**Films that contain gallium, with calculated electron affinity and minimum direct gap**

For 7 films that contain gallium, the electron affinity and minimum direct gap were calculated with PBEsol, using VASP. The results are given in the following table.

<table>
<tr><th>crystal</th><th>crystal structure</th><th>film</th><th>electron affinity (eV)</th><th>minimum direct gap (eV)</th></tr>
<tr><td>Al2Ga3P4N(11-20)</td><td>R3m</td><td>5.6 Å</td><td>4.911</td><td>0.562</td></tr>
<tr><td>Ga2AsN(11-20)</td><td>–</td><td>7 Å, As at the surface</td><td>4.373</td><td>0.623</td></tr>
<tr><td>Ga2InSb3(100)</td><td>Imm2</td><td>8.8 Å</td><td>3.983</td><td>0.668</td></tr>
<tr><td>Ga2In2SbAs3(11-20)</td><td>R3m</td><td>8.5 Å</td><td>3.936</td><td>0.922</td></tr>
<tr><td>Al2Ga5In3N10(11-20)</td><td>–</td><td>8 Å, Al at the surface</td><td>4.554</td><td>1.003</td></tr>
<tr><td>Ga3Sb2As(110)</td><td>Cmc2_1</td><td>8.3 Å</td><td>3.813</td><td>1.318</td></tr>
<tr><td>Ga3SbAsP(11-20)</td><td>P3m1</td><td>4.1 Å</td><td>3.758</td><td>1.587</td></tr>
</table>

Of all entries, Ga3SbAsP(11-20) has the largest minimum direct gap (1.587 eV) and Al2Ga3P4N(11-20) the smallest (0.562 eV). The data indicate that a smaller electron affinity is usually found alongside a larger minimum direct gap. Al2Ga5In3N10(11-20) and Ga2InSb3(100) do not follow the tendency. The minimum direct gap is 1.003 eV for Al2Ga5In3N10(11-20) and 0.668 eV for Ga2InSb3(100), so larger for Al2Ga5In3N10(11-20), while the electron affinity of Al2Ga5In3N10(11-20) (4.554 eV) is larger than that of Ga2InSb3(100) (3.983 eV). Averaged over the 4 crystals that contain antimony, the minimum direct gap is 1.124 eV, against 0.729 eV for the remaining crystals.